This table lists the elastic constant C44, Debye temperature and elastic constant C11 of 6 crystals that contain copper, as calculated with PBEsol in VASP 6.6.1.

| crystal | structure | C44 (GPa) | elastic Debye temperature (K) | C11 (GPa) |
|---|---|---|---|---|
| NiCu2Hg | P4/mmm | 75.6 | 309.5 | 205 |
| AlCu2Ag2 | I4mm | 75.2 | 290.7 | 154 |
| Ti3Cu2Mo | P-3m1 | 34.4 | 331.9 | 239 |
| NbCu3Te3Se | R3m | 24.0 | 222.2 | 75 |
| NbCu3Te4 | P-43m | 22.9 | 215.2 | 70 |
| ZrCuPb2 | P4/nmm | 21.7 | 202.8 | 135 |

In most cases, the crystals whose elastic constant C44 is higher also have a higher Debye temperature. Not every pair follows this. For NiCu2Hg, the elastic constant C44 is higher than for Ti3Cu2Mo (75.6 GPa against 34.4 GPa), but the Debye temperature is lower (309.5 K against 331.9 K). The highest elastic constant C44 in the table belongs to NiCu2Hg (75.6 GPa), the lowest to ZrCuPb2 (21.7 GPa).